This table holds 18 films with (001) faces. Its columns give the band gap, electron affinity and ionisation energy. All values came from r2SCAN calculations in VASP 6.6.1. We did not relax the structures here. That had been done earlier with LDA.

<table>
<tr><th>crystal</th><th>crystal structure</th><th>film</th><th>band gap (eV)</th><th>electron affinity (eV)</th><th>ionisation energy (eV)</th></tr>
<tr><td>PdAs2(001)</td><td>Pa-3</td><td>6.0 Å</td><td>0.23</td><td>4.82</td><td>5.1</td></tr>
<tr><td>FeS2(001)</td><td>–</td><td>8 Å, S at the surface</td><td>0.89</td><td>4.24</td><td>5.1</td></tr>
<tr><td>PbS(001)</td><td>–</td><td>15 Å, Pb at the surface</td><td>0.92</td><td>3.32</td><td>4.2</td></tr>
<tr><td>Ti3O5(001)</td><td>Cmcm</td><td>4.9 Å</td><td>1.21</td><td>3.60</td><td>4.8</td></tr>
<tr><td>SrPb2S3(001)</td><td>–</td><td>9 Å, Pb at the surface</td><td>1.41</td><td>3.18</td><td>4.6</td></tr>
<tr><td>RbAgF2(001)</td><td>–</td><td>11 Å, Ag at the surface</td><td>2.31</td><td>4.29</td><td>6.6</td></tr>
<tr><td>SrS(001)</td><td>rock salt</td><td>17.7 Å</td><td>2.75</td><td>1.97</td><td>4.7</td></tr>
<tr><td>Si5Se2O8(001)</td><td>–</td><td>9 Å, Se at the surface</td><td>2.79</td><td>4.00</td><td>6.8</td></tr>
<tr><td>TiO2(001)</td><td>P4_2/mnm</td><td>8.8 Å</td><td>2.93</td><td>3.67</td><td>6.6</td></tr>
<tr><td>Ba2SnO4(001)</td><td>–</td><td>13 Å, Ba at the surface</td><td>3.16</td><td>0.72</td><td>3.9</td></tr>
<tr><td>BaSrSnO4(001)</td><td>–</td><td>13 Å, Sr at the surface</td><td>3.51</td><td>1.26</td><td>4.8</td></tr>
<tr><td>ZrHfO4(001)</td><td>P2_1/c</td><td>10.7 Å</td><td>4.15</td><td>2.67</td><td>6.8</td></tr>
<tr><td>MgSiO3(001)</td><td>Pnma</td><td>9.5 Å</td><td>4.29</td><td>2.71</td><td>7.0</td></tr>
<tr><td>MgO(001)</td><td>rock salt</td><td>10.4 Å</td><td>4.34</td><td>1.08</td><td>5.4</td></tr>
<tr><td>SiO2(001)</td><td>P4_32_12</td><td>12.0 Å</td><td>4.42</td><td>3.80</td><td>8.2</td></tr>
<tr><td>LaTaO4(001)</td><td>P2_1/c</td><td>7.6 Å</td><td>4.53</td><td>1.33</td><td>5.9</td></tr>
<tr><td>HfO2(001)</td><td>rutile</td><td>6.4 Å</td><td>4.90</td><td>1.83</td><td>6.7</td></tr>
<tr><td>RbKF2(001)</td><td>–</td><td>11 Å, K at the surface</td><td>6.11</td><td>0.35</td><td>6.5</td></tr>
</table>

PdAs2(001) had the largest electron affinity in the table, 4.82 eV. RbKF2(001) had the smallest, 0.35 eV. A larger electron affinity generally went with a smaller band gap. This was a tendency, not a strict rule. An exception appeared with SiO2(001). Its electron affinity of 3.80 eV exceeded the 1.97 eV of SrS(001). Its band gap of 4.42 eV was nonetheless larger than that of SrS(001), which was 2.75 eV.